## Computed mean nearest-neighbour distance, band gap and ionisation energy of films that contain oxygen

This table collects calculated values of mean nearest-neighbour distance, band gap and ionisation energy for 8 films that contain oxygen. The calculations used optB88-vdW as implemented in CP2K.

```
crystal       crystal structure    film  mean nearest-neighbour distance (Å)  band gap (eV)  ionisation energy (eV)
LaCO(010)                  C2/m   5.9 Å                                 1.96           2.81                   4.511
ZrO2(100)              P4_2/nmc   8.9 Å                                 2.07           2.99                   5.585
CdO(110)            zinc blende  10.9 Å                                 2.18           0.45                   5.949
LiNbO3(0001)                R-3   9.5 Å                                 1.93           3.93                   7.017
Ta2O5(110)                 Cmmm   3.7 Å                                 1.88           2.91                   7.044
HfSnO4(100)                Cmmm  10.2 Å                                 2.03           0.86                   7.537
TiO2(100)              I4_1/amd   3.8 Å                                 1.85           2.59                   7.733
GeO2(0001)               P3_221   7.7 Å                                 1.78           2.58                   8.513
```

- The mean nearest-neighbour distance mostly falls as the ionisation energy rises.
- CdO(110) and LaCO(010) form an exception. The ionisation energy of CdO(110) (5.949 eV) is higher than that of LaCO(010) (4.511 eV). Even so, the mean nearest-neighbour distance of CdO(110) (2.18 Å) is larger than that of LaCO(010) (1.96 Å).
- The ionisation energy ranges from 4.511 eV for LaCO(010) to 8.513 eV for GeO2(0001).